For 11 point defects in crystals that contain selenium we computed the change in volume per atom, substitution energy and distance to the site's neighbours with MACE-MPA-0+D3(BJ) in MACE, and the results are collected in the table.

```
crystal    crystal structure                      defect  change in volume (%)  substitution energy (eV)  mean distance to neighbours (Å)
W2SeS3                  P3m1  Cr-doped, cell of 24 atoms                -0.504                      1.20                            2.335
FeSe2                   Pnnm  Co-doped, cell of 24 atoms                 0.897                      0.17                            2.360
CdSe                wurtzite  Si-doped, cell of 36 atoms                -0.505                      3.14                            2.534
Cd8Te3Se5                 Cm   S-doped, cell of 32 atoms                -0.851                     -0.12                            2.600
MoSe2               P6_3/mmc  Sn-doped, cell of 24 atoms                 2.523                      3.49                            2.675
InSe                P6_3/mmc  Sn-doped, cell of 32 atoms                -0.696                      0.34                            2.683
WMoSe4                  C2/m  Sb-doped, cell of 24 atoms                 2.178                      3.64                            2.697
W2Mo2SeS7               P3m1  Te-doped, cell of 48 atoms                 1.004                      1.65                            2.700
Mo2Se3S                 P3m1  Sb-doped, cell of 24 atoms                 0.471                      1.46                            2.737
In2TeSe               P6_3mc  Sn-doped, cell of 32 atoms                -0.684                      0.23                            2.807
Zn2HgSeS2               P3m1  Te-doped, cell of 36 atoms                -0.012                      0.43                            2.843
```

Crystals with a higher substitution energy tend to have a larger change in volume per atom as well, though this is not a strict rule. Compare Si-doped CdSe with Co-doped FeSe2. Although Si-doped CdSe has a higher substitution energy (3.14 eV versus 0.17 eV), its change in volume per atom is smaller (-0.505 % versus 0.897 %). Sb-doped WMoSe4 has the highest substitution energy in the table, at 3.64 eV, and S-doped Cd8Te3Se5 has the lowest substitution energy, at -0.12 eV. The defects are neutral, and their energies refer to atoms exchanged with the pure elements.